# Crystals with the zinc-blende structure: Debye temperature, elastic constant C11, formation energy and mean nearest-neighbour distance

Below are the Debye temperature, elastic constant C11, formation energy and mean nearest-neighbour distance of 12 crystals with the zinc-blende structure. None of these numbers are measured. They come from r2SCAN calculations done in the unnamed code.

\begin{tabular}{lrrrr}
\hline
crystal & elastic Debye temperature (K) & C11 (GPa) & formation energy (eV/atom) & mean nearest-neighbour distance (Å) \\
\hline
SiC & 1193 & 413.68 & -0.356 & 1.89 \\
AlN & 962 & 307.79 & -1.610 & 1.89 \\
ScN & 518 & 182.30 & -1.853 & 2.11 \\
InN & 377 & 178.11 & -0.085 & 2.16 \\
CuCl & 185 & 64.02 & -0.555 & 2.32 \\
InP & 304 & 97.93 & -0.376 & 2.56 \\
InAs & 247 & 82.08 & -0.395 & 2.64 \\
GeSn & 274 & 89.07 & 0.030 & 2.65 \\
GaSb & 270 & 86.36 & -0.235 & 2.66 \\
AlSb & 298 & 86.06 & -0.270 & 2.67 \\
InSb & 202 & 62.71 & -0.244 & 2.84 \\
InBi & 151 & 50.25 & -0.084 & 2.93 \\
\hline
\end{tabular}

The highest Debye temperature in the table belongs to SiC (1193 K), and the lowest to InBi (151 K). The elastic constant C11 and the Debye temperature broadly move together here. A higher elastic constant C11 usually means a higher Debye temperature, though not in every case. The trend does not hold everywhere. CuCl has a higher elastic constant C11 than InSb (64.02 GPa vs. 62.71 GPa), and still its Debye temperature (185 K) is lower than that of InSb (202 K). In InN 377 K, InP 304 K, InAs 247 K, InSb 202 K, InBi 151 K, where only one element moves down its group, the Debye temperature goes down at each step.